Results on density, Poisson's ratio and transverse speed of sound for crystals of two elements

Below are the density, Poisson's ratio and transverse speed of sound of 20 crystals of two elements. All values come from rev-vdW-DF2 calculations run in CP2K 2026.2.

| crystal | structure | density (g/cm³) | Poisson's ratio | transverse speed of sound (km/s) |
|---|---|---|---|---|
| HfRu | CsCl type | 13.76 | 0.2862 | 2.7 |
| GeSe | R3m | 5.26 | 0.2309 | 2.2 |
| InN | wurtzite | 6.62 | 0.3193 | 2.8 |
| WO3 | ReO3 type | 7.01 | 0.2690 | 4.3 |
| ScAg | CsCl type | 6.38 | 0.3426 | 2.2 |
| PtPb | NiAs type | 14.18 | 0.3461 | 1.5 |
| ZrPd3 | Cu3Au type | 10.60 | 0.3008 | 2.8 |
| HfSe2 | Pa-3 | 7.80 | 0.3319 | 2.1 |
| PbS | NiAs type | 7.11 | 0.2890 | 1.9 |
| SnC3 | P-4m2 | 6.11 | 0.2762 | 4.1 |
| MgAl | R-3m | 2.13 | 0.2844 | 3.3 |
| CdO | rock salt | 7.90 | 0.3409 | 2.4 |
| LaPd3 | Cu3Au type | 10.09 | 0.3162 | 2.2 |
| Al2Cu | antifluorite | 4.03 | 0.2568 | 3.7 |
| WC | wurtzite | 13.01 | 0.3898 | 2.2 |
| ZrN | rock salt | 7.20 | 0.2486 | 4.6 |
| LaH2 | fluorite | 5.21 | 0.2906 | 2.6 |
| AgPt | P4/mmm | 15.32 | 0.3780 | 1.7 |
| GaRu | CsCl type | 10.22 | 0.3080 | 3.0 |
| GaN | rock salt | 7.11 | 0.2183 | 4.5 |

Where the transverse speed of sound is higher, the Poisson's ratio is usually lower. For GaRu and GeSe, things go the other way: GaRu leads in transverse speed of sound with 3.0 km/s against 2.2 km/s, but its Poisson's ratio is higher, at 0.3080 compared with 0.2309.

Ranked by transverse speed of sound, ZrN stands at the top with 4.6 km/s and PtPb at the bottom with 1.5 km/s. Taking the 3 crystals that contain nitrogen separately, their mean transverse speed of sound is 4.0 km/s, and that of the others 2.6 km/s.